### Crystals that contain selenium: density, formation energy and band gap

The values below are calculated, not measured. They give the density, formation energy and band gap of 9 crystals that contain selenium, from PBEsol runs in VASP. The calculations do not give the mean atomic mass. We obtain it from the formula.

```
crystal      structure  density (g/cm³)  mean atomic mass (u)  formation energy (eV/atom)  band gap (eV)
Ti6SeS5          P-6m2             4.98                  43.9                     -1.5198            0.0
CaH2Se3CCl        C2/m             3.34                  40.8                     -0.4590            0.0
Ti5Se2S2          C2/m             5.12                  51.3                     -1.2773            0.0
AgAsSe2            R3m             6.76                  85.2                     -0.0530            0.0
KLiTaNbSe6          R3             5.55                  79.4                     -0.7437            0.4
GdAgSeS         I4_1md             6.88                  94.0                     -1.2447            0.7
MgCd4Te3Se2       Imm2             5.34                 101.5                     -0.5273            0.8
Mg2Cd2TeSe3       P3m1             4.60                  79.7                     -0.7893            0.9
Cd4Pb2Se3S3       P3m1             5.64                  99.8                     -0.4706            1.0
```

Group the crystals that contain cadmium. There are 3 of them, with a mean band gap of 0.9 eV. The others average 0.2 eV. The table shows a trend. When the band gap is larger, the mean atomic mass is mostly higher too. AgAsSe2 and KLiTaNbSe6 are a counterexample. With 0.4 eV against 0.0 eV, KLiTaNbSe6 has the larger band gap. But its mean atomic mass is lower: 79.4 u, against 85.2 u for AgAsSe2.